For 14 films that contain chlorine, we collect here the ionisation energy and minimum direct gap as calculated with r2SCAN using the unnamed plane-wave code.

```
crystal	crystal structure	film	ionisation energy (eV)	minimum direct gap (eV)
Li5NCl2(11-20)	R-3m	5.4 Å	3.2	2.0
Cd2PCl(11-20)	R3m	10.8 Å	5.1	1.2
CuAgCl2(001)	–	11 Å, Cu at the surface	5.4	1.3
InCl(001)	Cmcm	6.8 Å	5.4	2.4
Li2HCl(11-20)	R-3m	8.3 Å	5.5	4.2
AgCl(001)	rock salt	22.2 Å	5.7	2.7
K2Na3Cl5(100)	I4/mmm	6.3 Å	6.1	4.8
Ca2BrCl3(11-20)	P-6m2	11.8 Å	6.5	4.7
SrPbCl4(11-20)	–	8 Å, Pb at the surface	6.6	4.1
Sr3Hg2PbCl12(11-20)	–	8 Å, Hg at the surface	6.6	2.7
KClO3(010)	P2_1/m	14.0 Å	6.9	5.7
LiCl(110)	rock salt	14.3 Å	7.0	5.9
BaCl2(10-10)	P-62m	6.9 Å	7.7	5.9
ThCl4(110)	I4_1/amd	9.0 Å	8.5	4.1
```

Ca2BrCl3(11-20) and Sr3Hg2PbCl12(11-20) have nearly the same ionisation energy (6.5 eV and 6.6 eV), yet their minimum direct gap values differ clearly, at 4.7 eV and 2.7 eV. Looking down the table, the crystals with a higher ionisation energy mostly show a larger minimum direct gap as well. Still, there are departures from the trend, such as Sr3Hg2PbCl12(11-20) and Li2HCl(11-20). Here Sr3Hg2PbCl12(11-20) has the higher ionisation energy, at 6.6 eV against 5.5 eV, while its minimum direct gap is smaller, at 2.7 eV against 4.2 eV.